### Outward shift of the neighbours and maximum shift of a host atom for a set of germanium vacancies

The outward shift of the neighbours and maximum shift of a host atom of 14 germanium vacancies were obtained from PET-OMat-S+D3(BJ) calculations run in UPET 0.3.1, and the results are tabulated here.

```
crystal,crystal structure,defect,mean outward shift of neighbours (Å),max. shift of a host atom (Å)
SiGe3O8,P2/m,"Ge vacancy (site 2 of 2), cell of 47 atoms",0.036,0.08
Li2GeTeO6,R3,"Ge vacancy, cell of 39 atoms",0.096,0.40
Ge2CO2,I-4m2,"Ge vacancy, cell of 24 atoms",0.023,0.54
Si3Ge3N8,Pm,"Ge vacancy (site 3 of 3), cell of 27 atoms",-0.007,0.13
Mg2GeSnO6,R3,"Ge vacancy, cell of 39 atoms",0.240,0.27
SiGeSnN4,P2_1/m,"Ge vacancy, cell of 27 atoms",0.022,0.19
SiGe5N8,Cc,"Ge vacancy (site 3 of 5), cell of 27 atoms",0.053,0.27
Ge3N4,P6_3/m,"Ge vacancy, cell of 27 atoms",-0.003,0.22
GeAsSe,–,"Ge vacancy (site 2 of 2), sheet, cell of 23 atoms",-0.588,2.07
Ba3Ge4,Cmmm,"Ge vacancy (site 1 of 4), cell of 27 atoms",-0.144,0.20
Si2GeN4,I-42d,"Ge vacancy, cell of 27 atoms",0.094,0.13
Ge2SiN4,I-42d,"Ge vacancy, cell of 27 atoms",0.053,0.13
GeSnO4,Pmn2_1,"Ge vacancy, cell of 23 atoms",0.123,0.30
TiPtGe,half-Heusler,"Ge vacancy, cell of 23 atoms",0.012,0.03
```

The outward shifts of the neighbours did not follow the maximum shifts of a host atom in any clear way. No crystal in the table had a maximum shift of a host atom above that of the Ge vacancy in GeAsSe, which was 2.07 Å, or below that of the Ge vacancy in TiPtGe, which was 0.03 Å.